## Table of gap between filled and empty levels and maximum shift of a host atom for point defects in crystals that contain zinc

Below are 10 point defects in crystals that contain zinc with their gap between filled and empty levels and maximum shift of a host atom. The values come from PBEsol calculations in Quantum ESPRESSO.

```
crystal,crystal structure,defect,gap between filled and empty levels (eV),max. shift of a host atom (Å)
Zn2Co3O8,P6_3mc,"Co vacancy, cell of 25 atoms",0.000,0.269
MgZnO2,P3m1,"Mg-on-Zn antisite, cell of 36 atoms",1.909,0.032
MgZn2O3,Immm,"O vacancy (site 2 of 2), cell of 29 atoms",1.941,0.264
MgZn2Cd3O6,P3m1,"Cd-on-Zn antisite (site 1 of 2), cell of 36 atoms",0.000,0.214
Ti6ZnSn,P-6m2,"Ti vacancy (site 2 of 2), cell of 23 atoms",0.000,0.092
ZnIn2Se4,I-4,"Zn-on-In antisite (site 1 of 2), cell of 35 atoms",0.000,0.145
Zn2SeS,P3m1,"Zn vacancy (next to 3 S and 1 Se), +3% biaxial strain in the (0001) plane, cell of 35 atoms",0.000,0.177
Zn6TeSe3S2,P3m1,"Se-on-S antisite (site 2 of 2), cell of 36 atoms",0.304,0.090
ZnO,zinc blende,"O interstitial, cell of 33 atoms",0.484,0.707
ZnCd3Te4,Amm2,"Cd-on-Zn antisite, cell of 32 atoms",0.685,0.157
```

In this table the gap between filled and empty levels and the maximum shift of a host atom show no clear relation. Crystals that contain magnesium (3 of them) have an average gap between filled and empty levels of 1.283 eV, and the others one of 0.210 eV.